Values of density of states near the Fermi level, work function and mean nearest-neighbour distance for 9 films that contain nickel are given below. They were computed with SIESTA using LDA.

| crystal | crystal structure | film | DOS within 0.2 eV of the Fermi level (states/eV per atom) | work function (eV) | mean nearest-neighbour distance (Å) |
|---|---|---|---|---|---|
| NiSb2(001) | Pnnm | 9.7 Å | 0.51 | 4.713 | 2.4439 |
| In3Ni2(0001) | P-3m1 | 5.3 Å | 0.62 | 4.471 | 2.6266 |
| NiSb(10-10) | NiAs type | 10.3 Å | 0.64 | 4.610 | 2.5080 |
| Ni3Sn4(001) | C2/m | 5.1 Å | 0.70 | 4.455 | 2.5059 |
| Mn2Fe3Ni5(110) | – | 9 Å, Mn at the surface | 1.02 | 4.279 | 2.4095 |
| Ni3Cu2Ag(11-20) | – | 7 Å, Ag at the surface | 1.10 | 4.443 | 2.3904 |
| Ni3Cu2Ru(11-20) | – | 7 Å, Ru at the surface | 1.45 | 4.523 | 2.4086 |
| Fe2NiRu(110) | – | 8 Å, Ni at the surface | 1.47 | 4.493 | 2.3787 |
| VNi2(010) | Immm | 5.3 Å | 1.70 | 4.438 | 2.4318 |

Of all entries, VNi2(010) has the highest density of states near the Fermi level, at 1.70 states/eV per atom, and NiSb2(001) the lowest, at 0.51 states/eV per atom. The data show a general tendency for density of states near the Fermi level to fall as mean nearest-neighbour distance rises. The tendency does not hold for VNi2(010) compared with Ni3Cu2Ag(11-20). Although VNi2(010) has the larger mean nearest-neighbour distance (2.4318 Å, against 2.3904 Å for Ni3Cu2Ag(11-20)), its density of states near the Fermi level of 1.70 states/eV per atom is higher than the 1.10 states/eV per atom of Ni3Cu2Ag(11-20). A further exception is NiSb(10-10), which has the larger mean nearest-neighbour distance (2.5080 Å against 2.4439 Å for NiSb2(001)), yet its density of states near the Fermi level is higher than that of NiSb2(001) (0.64 states/eV per atom against 0.51 states/eV per atom).